Computed effective hole mass and formation energy of selected crystals of space group Imm2

Using GPAW at the PBEsol level, we calculated the effective hole mass and formation energy of 11 crystals of space group Imm2. The values are listed below.

| crystal | hole mass (mₑ) | formation energy (eV/atom) |
|---|---|---|
| BaSc2TiO6 | 1.6 | -3.23 |
| HfSi2GeO8 | 1.6 | -2.55 |
| SiGeSn2O8 | 1.4 | -1.92 |
| Mg2Zn3O5 | 1.2 | -1.93 |
| Mg2Cd2SiGeO8 | 1.0 | -2.02 |
| Si2Ge3SnN8 | 0.9 | -0.39 |
| NaLi5S3 | 0.8 | -1.27 |
| Ag5IBrCl3 | 0.6 | -0.38 |
| Al4BSbAs4 | 0.2 | -0.22 |
| Cd4HgS5 | 0.2 | -0.56 |
| Cd3TeSeS | 0.1 | -0.51 |

As the formation energy becomes higher, the effective hole mass mostly becomes smaller, with some exceptions. Compare SiGeSn2O8 with Mg2Cd2SiGeO8: SiGeSn2O8 has the higher formation energy (-1.92 eV/atom against -2.02 eV/atom) but the larger effective hole mass (1.4 mₑ against 1.0 mₑ). The 5 crystals that contain oxygen have a mean effective hole mass of 1.4 mₑ, compared with 0.5 mₑ for the others.